Volume per atom and density for a set of crystals that contain tantalum

The following table gives calculated values for 10 crystals that contain tantalum: the volume per atom and density, obtained with r2SCAN in the unnamed code. Note on the mass column: these values follow from the formulas and are not calculated results.

| crystal | volume per atom (Å³) | mean atomic mass (u) | density (g/cm³) |
|---|---|---|---|
| TaVO5 (I4mm) | 16.9 | 44.6 | 4.38 |
| TaNbO5 (P2_1/m) | 13.9 | 50.6 | 6.04 |
| TaNbO5 (Cm) | 13.9 | 50.6 | 6.04 |
| TiTaVAl5 (P4/mmm) | 15.5 | 51.8 | 5.56 |
| ZrTaWMoSi8 (P2) | 14.5 | 64.7 | 7.42 |
| TaNbC2 (Imma) | 11.2 | 74.5 | 11.06 |
| TaNbCr4 (P6_3mc) | 13.7 | 80.3 | 9.71 |
| TaCu5RhMo (Amm2) | 13.2 | 87.2 | 10.99 |
| Ta2WN3 (P-6m2) | 10.6 | 98.0 | 15.39 |
| Ta8Ni3Pt (I4_122) | 16.0 | 151.6 | 15.73 |

The mean atomic mass mostly follows the density: crystals with a higher density generally show a higher mean atomic mass. Compare TaNbO5 (P2_1/m) with TiTaVAl5: the density is higher for TaNbO5 (P2_1/m) (6.04 g/cm³) than for TiTaVAl5 (5.56 g/cm³), while the mean atomic mass of TaNbO5 (P2_1/m) (50.6 u) is lower than that of TiTaVAl5 (51.8 u). This is an exception to the tendency. The heavier atoms of TiTaVAl5 do not make it denser than TaNbO5 (P2_1/m), because they take up more room: 15.5 Å³ per atom compared with 13.9 Å³. Averaged over the 3 crystals that contain oxygen, the density comes to 5.49 g/cm³, compared with 10.84 g/cm³ for the rest.